Below are the electron affinity, mean nearest-neighbour distance and ionisation energy of 8 films with (0001) faces. None of these numbers comes from experiment. They were all calculated in VASP at the PBE level.

```json
[
  {"crystal": "YGa3O6(0001)", "crystal structure": "–", "film": "9 Å, Y at the surface", "electron affinity (eV)": 1.15, "mean nearest-neighbour distance (Å)": 1.95, "ionisation energy (eV)": 2.5},
  {"crystal": "Y2O3(0001)", "crystal structure": "R-3c", "film": "10.1 Å", "electron affinity (eV)": 1.23, "mean nearest-neighbour distance (Å)": 2.17, "ionisation energy (eV)": 3.5},
  {"crystal": "Lu2O3(0001)", "crystal structure": "–", "film": "12 Å, O at the surface", "electron affinity (eV)": 2.76, "mean nearest-neighbour distance (Å)": 2.22, "ionisation energy (eV)": 6.6},
  {"crystal": "CaMg2Sb2(0001)", "crystal structure": "P-3m1", "film": "15.2 Å", "electron affinity (eV)": 2.76, "mean nearest-neighbour distance (Å)": 2.91, "ionisation energy (eV)": 3.9},
  {"crystal": "CaMg2Bi2(0001)", "crystal structure": "P-3m1", "film": "7.6 Å", "electron affinity (eV)": 3.36, "mean nearest-neighbour distance (Å)": 2.95, "ionisation energy (eV)": 3.9},
  {"crystal": "SrCd2As2(0001)", "crystal structure": "P-3m1", "film": "14.7 Å", "electron affinity (eV)": 4.07, "mean nearest-neighbour distance (Å)": 2.81, "ionisation energy (eV)": 4.2},
  {"crystal": "Sn3N4(0001)", "crystal structure": "P6_3/m", "film": "3.5 Å", "electron affinity (eV)": 4.92, "mean nearest-neighbour distance (Å)": 2.04, "ionisation energy (eV)": 6.1},
  {"crystal": "Ge3N4(0001)", "crystal structure": "P6_3/m", "film": "6.2 Å", "electron affinity (eV)": 5.21, "mean nearest-neighbour distance (Å)": 1.80, "ionisation energy (eV)": 6.2}
]
```

Now compare ionisation energy and electron affinity. Crystals with a higher ionisation energy mostly have a larger electron affinity as well. This is a tendency, not a strict rule. Not every pair follows the trend. For Lu2O3(0001) the ionisation energy is 6.6 eV and the electron affinity is 2.76 eV. For SrCd2As2(0001) they are 4.2 eV and 4.07 eV. So Lu2O3(0001) has the higher ionisation energy, but its electron affinity is smaller. The mean electron affinity is 1.71 eV for the 3 crystals that contain oxygen. It is 4.06 eV for the others in the table. Start with the extremes. Ge3N4(0001) has the largest electron affinity in the table, at 5.21 eV. YGa3O6(0001) has the smallest, at 1.15 eV.